This data set lists the volume per atom and formation energy of 14 crystals of space group R3m, all calculated with PET-MAD-S 1.6 in UPET 0.3.1.

| crystal | volume per atom (Å³) | formation energy (eV/atom) |
|---|---|---|
| GeC | 11.919 | 0.345 |
| MoSiC2 | 11.510 | 0.194 |
| SbTe3 | 31.533 | 0.088 |
| ZnSiSbP | 23.317 | 0.078 |
| Si12GeSn | 21.253 | 0.051 |
| Si9Ge | 20.397 | 0.002 |
| GaIn4Sb5 | 33.785 | -0.226 |
| Al2Ga2As3N | 19.867 | -0.326 |
| Ga3In4P7 | 23.348 | -0.402 |
| Ti5W3C4 | 12.735 | -0.521 |
| AlGaIn2N4 | 13.180 | -0.529 |
| CsKPt4Se6 | 27.574 | -0.762 |
| Hf2Nb2C3N | 11.672 | -1.106 |
| ScAl2InN4 | 10.087 | -1.166 |

The volume per atom ranges from 10.087 Å³ for ScAl2InN4 up to 33.785 Å³ for GaIn4Sb5. The formation energies do not follow the volumes per atom in any clear way across this set.

Whether every crystal in this set can be made is not something these calculations reveal, and some of the structures exist only on paper.